The table lists the mean nearest-neighbour distance, work function and net spin moment per atom of 14 films that contain lanthanum, all calculated with PBEsol in VASP.

```
crystal           crystal structure                     film  mean nearest-neighbour distance (Å)  work function (eV)  net moment per atom (μB)
La2GdP3(001)                      –   8 Å, La at the surface                               2.8275                 3.2                     1.164
LaFe2PN(101)                      –    7 Å, N at the surface                               2.0699                 3.5                     0.116
La3Ce2(0001)                      –  15 Å, Ce at the surface                               3.4789                 3.3                     0.340
La2MnGa3Cd3(111)                  –  10 Å, Cd at the surface                               2.7039                 3.9                     0.323
LaMnRuSi2(100)                I-4m2                    8.1 Å                               2.5026                 3.9                     0.530
LaSm(0001)                        –  12 Å, Sm at the surface                               3.6416                 3.0                     3.530
LaFe2BiP(101)                     –   7 Å, Bi at the surface                               2.4184                 4.3                     0.698
La2MnGa3Ge3(111)                  –  10 Å, Ge at the surface                               2.6681                 3.9                     0.327
La2MnGa6(111)                 Fm-3m                    5.1 Å                               2.6134                 3.4                     0.206
LaCoCuGe2(100)                I-4m2                    4.1 Å                               2.3798                 3.8                     0.000
La2MnAl3Ga3(111)                  –  10 Å, Al at the surface                               2.6160                 4.0                     0.222
LaCo2As2(101)                I4/mmm                   11.2 Å                               2.4081                 4.5                     0.163
LaCeO3(11-20)                  P3m1                    3.9 Å                               2.1965                 1.6                     0.188
LaCo2P2(101)                 I4/mmm                    7.1 Å                               2.3077                 4.3                     0.000
```

Crystals with a larger mean nearest-neighbour distance mostly have a larger net spin moment per atom as well. Compare La2MnGa3Cd3(111) and LaFe2BiP(101). The mean nearest-neighbour distance of La2MnGa3Cd3(111) is larger, 2.7039 Å against 2.4184 Å, but its net spin moment per atom is smaller: 0.323 μB against 0.698 μB.